Shear modulus, Poisson's ratio and density of crystals that contain indium

Calculations with PBEsol in VASP give the shear modulus, Poisson's ratio and density of the 11 crystals that contain indium shown in the table. The mean atomic mass follows from the formula alone and is not computed.

| crystal | shear modulus (GPa) | mean atomic mass (u) | Poisson's ratio | density (g/cm³) |
|---|---|---|---|---|
| GaIn5Sb6 (P3m1) | 20.5 | 115 | 0.29 | 5.653 |
| Mg2Ga3InO8 (R-3m) | 72.3 | 36 | 0.31 | 5.377 |
| ZnInCdCuS4 (I-4) | 25.7 | 61 | 0.34 | 4.719 |
| TmInAg2 (Heusler) | 19.6 | 125 | 0.39 | 10.143 |
| AlGaIn2Se4 (Pm) | 22.2 | 80 | 0.23 | 5.603 |
| InI (Cmcm) | 11.1 | 121 | 0.28 | 5.791 |
| Ga2In2AsP3 (Amm2) | 38.4 | 67 | 0.27 | 4.787 |
| In2Se2S (Cm) | 12.6 | 84 | 0.28 | 5.050 |
| AlInO2 (I4mm) | 37.6 | 43 | 0.35 | 4.806 |
| In4SbAs3 (Pmm2) | 24.1 | 101 | 0.30 | 5.617 |
| Al2GaInSb4 (Cm) | 26.9 | 91 | 0.27 | 4.961 |

No clear trend connects the Poisson's ratio with the density for these crystals. The Poisson's ratio is highest for TmInAg2 and lowest for AlGaIn2Se4, at 0.39 and 0.23 respectively.